## Computed band gap and bulk modulus for a set of crystals that contain caesium

The following table summarises calculated band gap and bulk modulus for 8 crystals that contain caesium, obtained with WC in SIESTA 5.4.2.

```
crystal              band gap (eV)  bulk modulus (GPa)
CsBr (CsCl type)             4.681               17.19
Cs2AuBiBr6 (P4/mmm)          0.000               26.59
CsH (rock salt)              2.187               10.54
Cs2PdI6 (Fm-3m)              0.000               15.74
CsBr (P6_3/mmc)              4.649               10.90
CsBr (rock salt)             4.596               13.86
CsKHfF6 (P3m1)               7.447               27.76
Cs2AgBiBr6 (Fm-3m)           1.137               27.36
```

Comparing the band gap with the bulk modulus across the table reveals no clear trend. The two ends of the range in bulk modulus are marked by CsKHfF6, with 27.76 GPa, and by CsH, with 10.54 GPa.